# Density and mean nearest-neighbour distance for a set of crystals with the antifluorite structure

The following table gives the calculated density and mean nearest-neighbour distance for each of 7 crystals with the antifluorite structure. All values were obtained with LDA in VASP.

| crystal | density (g/cm³) | mean nearest-neighbour distance (Å) |
|---|---|---|
| Li2S | 1.76 | 2.4129 |
| K2S | 1.96 | 3.1179 |
| Na2S | 2.00 | 2.7623 |
| Rb2S | 3.15 | 3.2618 |
| Al2Co | 4.36 | 2.4072 |
| In2Cd | 7.47 | 2.9127 |
| Cd2Pt | 11.26 | 2.7197 |

No consistent connection between the density and the mean nearest-neighbour distance can be discerned in these data. Averaged over the 4 crystals that contain sulfur, the density is 2.22 g/cm³. For the remaining crystals the mean is 7.70 g/cm³. Along Li2S 1.76 g/cm³, Na2S 2.00 g/cm³, K2S 1.96 g/cm³, Rb2S 3.15 g/cm³, where one element is replaced by the next one down its group, the density follows no steady direction.